For 10 crystals that contain vanadium, volume per atom and density were calculated with LDA, using the unnamed code. The table gives the results. Mean atomic mass is a property of the formula, not a result of these runs. LDA usually gives volumes slightly smaller than measured, and so densities slightly too high.

```
crystal	structure	volume per atom (Å³)	density (g/cm³)	mean atomic mass (u)
VPt	P4/mmm	13.5	15.2	123.01
VIr	P4/mmm	13.2	15.3	121.58
HfV2	cubic Laves	15.1	10.3	93.46
V3Pt	Cu3Au type	13.2	10.9	86.98
VRu	CsCl type	12.8	9.8	76.01
VSe2	CdI2 type	18.2	6.3	69.63
V3Si	Pm-3n	12.2	6.1	45.23
VN	rock salt	8.3	6.5	32.47
VN2	I4/mcm	7.3	6.0	26.32
VH2	fluorite	5.9	5.0	17.65
```

VIr has the highest density in the table, 15.3 g/cm³. VH2 has the lowest, 5.0 g/cm³. Density and mean atomic mass tend to rise together. A higher density usually comes with a higher mean atomic mass. Against the trend, VIr has a higher density than VPt, 15.3 g/cm³ against 15.2 g/cm³, and a mean atomic mass that is lower, 121.58 u against 123.01 u.